### Mean nearest-neighbour distance, energy above the bulk, layer spacing and band gap in sheets that contain gallium

This entry lists 6 sheets that contain gallium together with their mean nearest-neighbour distance, energy above the bulk, layer spacing and band gap, which I obtained from LDA calculations in VASP.

```
crystal,form,mean nearest-neighbour distance (Å),energy above the bulk (J/m²),layer spacing (Å),band gap (eV)
Ga2TeSe,2 layers,2.4738,0.2,8.0368,0.876
GaTe,3 layers,2.5222,0.2,8.2329,0.537
GaInSe2,3 layers,2.5323,0.1,8.0763,0.843
GaSe,2 layers,2.4221,0.1,7.8375,1.552
GaIn3Te2Se2,2 layers,2.6137,0.1,8.5143,0.780
GaS,3 layers,2.3098,0.1,7.6337,1.748
```

GaS has the largest band gap in the table, 1.748 eV, and GaTe the smallest, 0.537 eV. Crystals with a larger band gap mostly have a smaller layer spacing, though not without exceptions. Compare GaIn3Te2Se2 with GaTe: the first has the larger band gap (0.780 eV against 0.537 eV) and still the larger layer spacing (8.5143 Å against 8.2329 Å). Mean band gap: 0.731 eV over the 3 crystals that contain tellurium, 1.381 eV over the rest.